Longitudinal speed of sound, transverse speed of sound and Poisson's ratio of crystals that contain cobalt from calculation

I ran SevenNet-0 calculations in SevenNet for 18 crystals that contain cobalt, and the table gives the longitudinal speed of sound, transverse speed of sound and Poisson's ratio that came out of them. The column for mean atomic mass needs no calculation. It follows from the formula of each crystal.

| crystal | longitudinal speed of sound (km/s) | mean atomic mass (u) | transverse speed of sound (km/s) | Poisson's ratio |
|---|---|---|---|---|
| Na3Ti2CoO6 (C2/m) | 6.26 | 26.64 | 3.3 | 0.30 |
| Co3Ni4Cu (P2/m) | 5.53 | 59.39 | 2.7 | 0.35 |
| Co2NiPt3 (C2/m) | 4.57 | 126.97 | 2.1 | 0.36 |
| CoNiCu2 (I-4m2) | 5.05 | 61.18 | 2.3 | 0.38 |
| CoNi2PtSi4 (P2_1/m) | 5.45 | 60.47 | 2.4 | 0.38 |
| MnCoAs2P2 (P2/m) | 6.03 | 54.28 | 2.7 | 0.38 |
| Ta2VCo6Ni3 (R3m) | 5.24 | 78.54 | 2.3 | 0.38 |
| Ti2Co2SiGe (Pmn2_1) | 5.98 | 52.39 | 2.6 | 0.39 |
| CoNiPt2Si4 (Pm) | 4.92 | 77.52 | 2.1 | 0.39 |
| CoCuPtRu (P4mm) | 4.64 | 104.66 | 2.0 | 0.39 |
| CoPtSiGe (Pmn2_1) | 4.30 | 88.68 | 1.8 | 0.40 |
| InFeCo2 (Heusler) | 5.31 | 72.13 | 2.2 | 0.40 |
| ScTaCo2 (P4/mmm) | 4.45 | 85.94 | 1.8 | 0.40 |
| Co2Cu2AgAuSn2 (Pmmm) | 3.79 | 98.40 | 1.5 | 0.41 |
| Co3Ir5Mo8 (Fmm2) | 4.69 | 119.09 | 1.8 | 0.42 |
| Mn4Co8Pb3Sb (Pm-3m) | 4.45 | 89.66 | 1.7 | 0.42 |
| Hf2CoCu (P4/mmm) | 3.69 | 119.86 | 1.3 | 0.43 |
| CoNiMo2 (Pmmm) | 5.65 | 77.38 | 1.9 | 0.44 |

Crystals with a higher transverse speed of sound mostly have a higher longitudinal speed of sound as well. Compare CoNiCu2 with CoNiMo2. Although CoNiCu2 has the higher transverse speed of sound, 2.3 km/s against 1.9 km/s, its longitudinal speed of sound of 5.05 km/s is lower than that of CoNiMo2, 5.65 km/s. The highest longitudinal speed of sound in the table belongs to Na3Ti2CoO6, at 6.26 km/s, and the lowest to Hf2CoCu, at 3.69 km/s.